# Crystals of three elements: density and mean nearest-neighbour distance

For 8 crystals of three elements, the table gives the density and mean nearest-neighbour distance obtained from TM calculations in VASP. The mean atomic mass is not a calculated result but follows from the formula.

| crystal | structure | mean atomic mass (u) | density (g/cm³) | mean nearest-neighbour distance (Å) |
|---|---|---|---|---|
| Si2N2O | Cmc2_1 | 20.0 | 2.81 | 1.670 |
| MgSiO3 | Cmcm | 20.1 | 4.09 | 1.850 |
| Sr2MoO4 | I4/mmm | 47.9 | 5.63 | 2.137 |
| Sr2WO4 | I4/mmm | 60.4 | 7.05 | 2.139 |
| TiPtSi | Pnma | 90.3 | 10.29 | 2.468 |
| Mo6Si2Ge | P-62m | 78.3 | 8.82 | 2.558 |
| CaMg3Se4 | Cm | 53.6 | 3.19 | 2.583 |
| Al3InSe4 | Pm-3m | 64.0 | 5.08 | 2.755 |

In general, a larger mean nearest-neighbour distance goes with a higher mean atomic mass in this table. With a mean nearest-neighbour distance of 2.583 Å, CaMg3Se4 exceeds TiPtSi (2.468 Å) in this respect, yet the mean atomic mass of CaMg3Se4, 53.6 u, is lower than that of TiPtSi, 90.3 u. The largest mean nearest-neighbour distance in the table belongs to Al3InSe4 (2.755 Å), the smallest to Si2N2O (1.670 Å).